# Comparing point defects in crystals that contain oxygen by distance to the site's neighbours, maximum atomic spin moment, change in volume per atom and maximum gap near the Fermi level

The following table holds results for 8 point defects in crystals that contain oxygen, namely their distance to the site's neighbours, maximum atomic spin moment, change in volume per atom and maximum gap near the Fermi level. These were computed with r2SCAN in VASP.

| crystal | crystal structure | defect | mean distance to neighbours (Å) | max. spin moment of an atom (μB) | change in volume (%) | max. gap near the Fermi level (eV) |
|---|---|---|---|---|---|---|
| ScTaO4 | P2/c | 25% Hf | 2.0784 | 0.2 | 1.437 | 4.43 |
| Al2O3 | R-3c | Pt-doped, cell of 40 atoms | 2.0865 | 0.6 | 2.809 | 2.56 |
| SiGeO4 | Cm | 16.7% B | 1.4619 | 0.4 | −4.420 | 4.47 |
| La2YAlO6 | R-3 | 16.7% N | 2.0286 | 0.6 | 1.969 | 2.46 |
| Nb2O5 | C2/m | 12.5% Ru | 1.9565 | 1.8 | −1.115 | 0.93 |
| Al2Ga2SiO8 | Cm | 12.5% N | 1.8740 | 0.6 | 2.227 | 1.36 |
| CaWO4 | I4_1/a | Nb-doped, cell of 24 atoms | 1.8660 | 0.2 | −0.377 | 4.15 |
| ZrO2 | P4_2/nmc | Na-doped, cell of 24 atoms | 2.3834 | 0.3 | 2.278 | 3.82 |

The distance to the site's neighbours ranges from 1.4619 Å for SiGeO4 with 16.7% B to 2.3834 Å for Na-doped ZrO2. Across most of the table, the crystals with a larger change in volume per atom are also the ones with a larger distance to the site's neighbours. This does not hold for Al2Ga2SiO8 with 12.5% N and ScTaO4 with 25% Hf. Although Al2Ga2SiO8 with 12.5% N has the larger change in volume per atom of the two (2.227 % against 1.437 %), its distance to the site's neighbours is smaller, at 1.8740 Å against 2.0784 Å.